## Young's modulus and bulk modulus calculated for crystals of space group Pm

The following table contains calculated values of Young's modulus and bulk modulus for 16 crystals of space group Pm. The calculations were carried out in tblite 0.8.0 with GFN1-xTB. The column of mean atomic mass was not produced by the calculations. It is simply worked out from the formula.

```
crystal        Young's modulus (GPa)  mean atomic mass (u)  bulk modulus (GPa)
Co3PdSi4                         173                    49                 162
Al4GaInB2P8                      101                    35                  82
Co3PtSi4                         177                    61                 166
Si7GeSn4                          69                    62                  73
AlGa2In3P6                        81                    58                  72
AlGa7Sb2As6                       70                    76                  57
AlGa5As6                          69                    69                  51
Ga5InSbAs2P3                      80                    69                  65
Al8As3P5                          88                    37                  69
Ga5InAs3P3                        80                    65                  65
Si4GeSnC2                        132                    41                 101
AlGa5As3P3                        81                    58                  63
Si3Ge3Sn2                         77                    67                  74
Si2PbN4                          148                    46                 123
Al5Ga2InAs6P2                     74                    56                  65
Ge6SnPb                           63                    95                  61
```

The Young's modulus ranges from 63 GPa for Ge6SnPb to 177 GPa for Co3PtSi4. As a rule, crystals with a higher Young's modulus are seen to have a higher bulk modulus as well, although there are exceptions.

Not all crystals follow the trend, as AlGa5As3P3 and Si7GeSn4 show. The Young's modulus is higher for AlGa5As3P3 (81 GPa versus 69 GPa), but the bulk modulus of AlGa5As3P3, 63 GPa, is lower than that of Si7GeSn4, 73 GPa. A further exception is found for Al8As3P5 and Si3Ge3Sn2. The higher Young's modulus is held by Al8As3P5 (88 GPa against 77 GPa), yet its bulk modulus is lower: 69 GPa compared with 74 GPa for Si3Ge3Sn2.